This exercise uses calculated data for 13 crystals that contain phosphorus. The table gives band gaps, obtained with PBE in PySCF 2.15.1. Before these calculations, all structures had been relaxed with PBEsol. The calculations do not produce the mean atomic mass. That value is fixed by the composition of each crystal.

\begin{tabular}{lrrr}
\hline
crystal & structure & mean atomic mass (u) & band gap (eV) \\
\hline
Rh4AsP & R-3m & 86.3 & 0.00 \\
TaNbP2 & Pc & 84.0 & 0.00 \\
In4AsP3 & P-43m & 78.4 & 0.37 \\
AlInSbP & R3m & 73.6 & 0.00 \\
AlIn2SbP2 & P3m1 & 73.4 & 0.00 \\
AlIn3AsP3 & P1 & 67.4 & 0.93 \\
AlGa2InP4 & P-4m2 & 50.6 & 1.44 \\
CdP4 & P2\_1/c & 47.3 & 0.19 \\
GeP3 & R-3m & 41.4 & 0.00 \\
Al3InP4 & P-43m & 40.0 & 1.83 \\
Ca3PF3 & Pm-3m & 29.7 & 2.27 \\
Li5PS4Cl2 & Amm2 & 22.1 & 2.65 \\
BP & wurtzite & 20.9 & 1.12 \\
\hline
\end{tabular}

A tendency appears when we sort by the mean atomic mass. As the mean atomic mass becomes higher, the band gap mostly becomes smaller. An exception to the trend: In4AsP3 has a higher mean atomic mass than GeP3 (78.4 u against 41.4 u), but a larger band gap (0.37 eV against 0.00 eV).